**Crystals that contain copper and their calculated net spin moments per atom**

For 7 crystals that contain copper, the table gives the net spin moments per atom. These are calculated values, obtained with PBE in FLEUR. Unlike the other columns, the mean atomic mass needs no calculation of this kind, since the formula alone fixes it.

| crystal | mean atomic mass (u) | net moment per atom (μB) |
|---|---|---|
| Mn2ZnIn8Cu (P422) | 96 | 0.01 |
| Mn2In8NiCu (P422) | 96 | 0.01 |
| NiCu (P-3m1) | 61 | 0.23 |
| MnCu7Sb4 (Amm2) | 82 | 0.27 |
| AlNi6Cu (P4/mmm) | 55 | 0.28 |
| MnZnAlCu (P4mm) | 53 | 0.61 |
| CrCuS2 (R3m) | 45 | 0.75 |

On the whole, the mean atomic mass is lower where the net spin moment per atom is larger, although this is a tendency and not a strict rule. MnCu7Sb4 and NiCu go against this. Although MnCu7Sb4 has the larger net spin moment per atom of the two (0.27 μB and 0.23 μB), its mean atomic mass of 82 u is higher than the 61 u of NiCu. Of the crystals in the table, 3 contain nickel. Their mean net spin moment per atom is 0.17 μB, while that of the others is 0.41 μB.